Values of density and transverse speed of sound for 7 crystals that contain cobalt follow. They were calculated with PET-OMat-S in UPET.

```
crystal	structure	density (g/cm³)	transverse speed of sound (km/s)
Al2FeCo3	P-3m1	6.9	3.8
ScZrMnCo	P4mm	6.5	2.7
FeCoPd2	Cmmm	10.0	2.7
TaCoSi2	Pmmm	9.2	2.1
Nb3Co7W3	R3m	12.0	3.0
Co3IrSi3Ge	R3	9.1	3.0
TaCo6Mo	P4/mmm	11.1	3.3
```

The highest transverse speed of sound belongs to Al2FeCo3, at 3.8 km/s. The lowest transverse speed of sound belongs to TaCoSi2, at 2.1 km/s. Across the table, density and transverse speed of sound vary without a clear relation. The density hardly separates TaCoSi2 (9.2 g/cm³) from Co3IrSi3Ge (9.1 g/cm³), while the transverse speed of sound does, at 2.1 km/s and 3.0 km/s.